We calculated the maximum gap near the Fermi level and substitution energy of 10 point defects in crystals that contain molybdenum with PBE+D3(BJ) in GPAW, and the table collects the results.

```
crystal,crystal structure,defect,max. gap near the Fermi level (eV),substitution energy (eV)
WMoSe4,P-6m2,"Bi-doped, +2.4% biaxial strain in the (0001) plane, cell of 24 atoms",0.379,4.8
W3MoS8,Imm2,"V-doped, cell of 24 atoms",0.720,-0.1
Mo4TeSeS6,Pm,"Br-doped, cell of 24 atoms",0.303,1.4
WMoP2Cl2,P3m1,"O-doped, cell of 24 atoms",0.315,-1.3
WMoSe2S2,P3m1,"Sb-doped, cell of 24 atoms",0.638,2.5
W3MoSe3S5,P3m1,"As-doped, cell of 36 atoms",0.358,1.5
WMoS4,P-3m1,"V-doped, cell of 48 atoms",0.545,0.1
Mo2SeS3,R3m,"V-doped, cell of 24 atoms",0.483,0.0
W2Mo2SeS7,P3m1,"Te-doped, cell of 48 atoms",0.556,1.5
MoS2,P6_3/mmc,"Nb-doped, cell of 24 atoms",0.522,-0.5
```

V-doped W3MoS8 has the largest maximum gap near the Fermi level in the table, 0.720 eV, and Br-doped Mo4TeSeS6 the smallest, 0.303 eV. The maximum gap near the Fermi level does not follow the substitution energy in any clear way here.

Each defect energy is for a neutral defect, with the pure elements as the source and sink of atoms.